## Calculated elastic constant C44 and elastic constant C11 for crystals of space group P3m1 that contain oxygen

The table lists elastic constant C44 and elastic constant C11 for 8 crystals of space group P3m1 that contain oxygen, all calculated with SevenNet-l3i5 in SevenNet.

```
crystal    C44 (GPa)  C11 (GPa)
MgZnCdO3          52     225.71
LaY2ScO6          64     199.73
LaSc2BiO6         45     155.72
Mg4TiSiO8         48     146.11
GaCuO2            15     140.08
ZnCdO2            21     138.33
CaZnCd2O4         17     122.38
ZnHgO2            17     114.11
```

Of all entries, MgZnCdO3 shows the highest elastic constant C11 (225.71 GPa) and ZnHgO2 the lowest (114.11 GPa). There is a general tendency here for a higher elastic constant C44 to go with a higher elastic constant C11. The trend fails for CaZnCd2O4 and GaCuO2. Although the elastic constant C44 of CaZnCd2O4 is higher (17 GPa, against 15 GPa), its elastic constant C11 is lower, at 122.38 GPa against 140.08 GPa.